For 8 point defects in crystals that contain zinc, the distance to the site's neighbours and change in volume per atom were calculated with PBE in VASP 6.6.1. The values are given below.

```
crystal   crystal structure                                                              defect  mean distance to neighbours (Å)  change in volume (%)
TiZn2O4              P4_122                                          Al-doped, cell of 28 atoms                             1.83                 -1.42
Zn5CdO6                P3m1                                                            6.67% In                             2.12                  2.19
InGaZnO4                R3m                                          Cd-doped, cell of 49 atoms                             2.20                  1.30
ZnBe4Cu               F-43m                                                              25% Pt                             2.57                  1.43
ZnCu4                 P-6m2                                                            4.17% Fe                             2.57                 -0.48
ZnSnAs2               I-42d                                                             12.5% S                             2.58                  0.43
ZnS                  P6_3mc                                                            12.5% Sb                             2.65                  4.16
ZnAl2                 P-3m1  Ni-doped, −3% biaxial strain in the (0001) plane, cell of 27 atoms                             2.72                 -1.65
```

Change in volume per atom: maximum for ZnS with 12.5% Sb (4.16 %), minimum for Ni-doped ZnAl2 (-1.65 %). No clear relation between the distance to the site's neighbours and the change in volume per atom is seen in this table.